# Crystals that contain germanium: mean nearest-neighbour distance, density and density of states near the Fermi level

Here we collect 14 crystals that contain germanium. For each one the table gives the mean nearest-neighbour distance, density and density of states near the Fermi level, calculated with r2SCAN using VASP 6.6.1.

| crystal | mean nearest-neighbour distance (Å) | density (g/cm³) | DOS within 0.2 eV of the Fermi level (states/eV per atom) |
|---|---|---|---|
| ThPt2Ge2 (I4/mmm) | 2.66 | 13.26 | 0.436 |
| GePb2 (fluorite) | 3.10 | 8.84 | 0.289 |
| ZnCu2Ge (Heusler) | 2.59 | 8.23 | 0.304 |
| MgNi4Ge (P-6m2) | 2.38 | 7.79 | 0.611 |
| LaRuGe3 (I4mm) | 2.57 | 7.63 | 0.375 |
| Ca3Hf3Ge2C2 (P-4m2) | 2.45 | 7.00 | 0.464 |
| Ti2V2Si3Ge (Pmmm) | 2.54 | 5.26 | 0.584 |
| Si2GeSnC2 (Imm2) | 2.05 | 5.07 | 0.234 |
| Ti2SiGe (C222) | 2.52 | 4.95 | 0.348 |
| ZrSiGe2 (P-4m2) | 2.49 | 4.39 | 0.372 |
| Ti3AlGe (Pm-3m) | 2.52 | 4.01 | 0.878 |
| SiGe (C2/c) | 2.38 | 3.92 | 0.086 |
| Si4GeC3 (Pmm2) | 1.96 | 3.71 | 0.091 |
| CaGeCO (P3m1) | 2.05 | 3.40 | 0.915 |

We do not see any clear link between density of states near the Fermi level and mean nearest-neighbour distance for these crystals. The highest density of states near the Fermi level in the table belongs to CaGeCO (0.915 states/eV per atom). The lowest density of states near the Fermi level belongs to SiGe (0.086 states/eV per atom).

A calculated crystal is not always one that can be made. Some of the crystals here exist only on paper, and calculations like these cannot settle the question.